I used VASP with PBE+D3(BJ) to calculate the density, formation energy and volume per atom of the 9 crystals of two elements in this table.

```
crystal  structure  density (g/cm³)  formation energy (eV/atom)  volume per atom (Å³)
LuTe       WC type              9.4                       −1.17                  26.8
ZrSe2         Pa-3              5.8                       −1.07                  23.8
CsI3        I4/mmm              5.0                       −0.93                  42.3
CaH2      fluorite              1.8                       −0.61                  12.8
CuCl2       P2_1/c              3.9                       −0.51                  19.2
CuBr      P6_3/mmc              5.6                       −0.29                  21.2
SnP2        P2_1/m              4.7                        0.05                  21.2
SeS3        Cmc2_1              3.4                        0.15                  21.1
WSe3     ReO3 type              5.9                        0.30                  29.5
```

Sorting by volume per atom roughly sorts by density too, since larger volumes per atom tend to come with higher densities. I note CsI3 against LuTe as an exception: the volume per atom is 42.3 Å³ vs. 26.8 Å³, so the volume per atom of CsI3 is larger, while its density, 5.0 g/cm³, is lower than the 9.4 g/cm³ I get for LuTe. Mean atomic mass over volume per atom gives the density. In u and Å³ this needs a factor of 1.6605 to come out in g/cm³. CsI3 has the largest volume per atom in the table, 42.3 Å³, and CaH2 has the smallest volume per atom, 12.8 Å³.